### Computed mean nearest-neighbour distance and density of states near the Fermi level of crystals of three elements

The table below lists the mean nearest-neighbour distance and density of states near the Fermi level of 11 crystals of three elements. All values were calculated with PBEsol in GPAW.

```
crystal   structure  mean nearest-neighbour distance (Å)  DOS within 0.2 eV of the Fermi level (states/eV per atom)
Ti2Co5Ir       Amm2                                2.476                                                       1.36
NbCo6W       P4/mmm                                2.507                                                       0.95
CrCoCu         Imm2                                2.438                                                       0.95
AlCoAg         P3m1                                2.513                                                       0.77
BaCa3O        Pm-3m                                2.854                                                       0.67
CdCu3S4        P3m1                                2.265                                                       0.67
ZrRu2N3       P-3m1                                2.137                                                       0.61
TaW2C2     P6_3/mmc                                2.125                                                       0.52
Ni2AsP        P-6m2                                2.354                                                       0.50
NbSi2B          R3m                                2.288                                                       0.41
SiPbH8         Amm2                                1.094                                                       0.14
```

In general, the density of states near the Fermi level tends to be higher where the mean nearest-neighbour distance is larger. One deviation concerns BaCa3O and Ti2Co5Ir. The mean nearest-neighbour distance is larger for BaCa3O, at 2.854 Å against 2.476 Å, but the density of states near the Fermi level of BaCa3O, 0.67 states/eV per atom, is lower than that of Ti2Co5Ir, 1.36 states/eV per atom. Another exception concerns Ni2AsP, whose mean nearest-neighbour distance of 2.354 Å is larger than the 2.265 Å of CdCu3S4, while its density of states near the Fermi level of 0.50 states/eV per atom is nonetheless lower than the 0.67 states/eV per atom of CdCu3S4. The crystals Ti2Co5Ir and AlCoAg are almost equal in mean nearest-neighbour distance (2.476 Å and 2.513 Å) but distinctly different in density of states near the Fermi level (1.36 states/eV per atom and 0.77 states/eV per atom).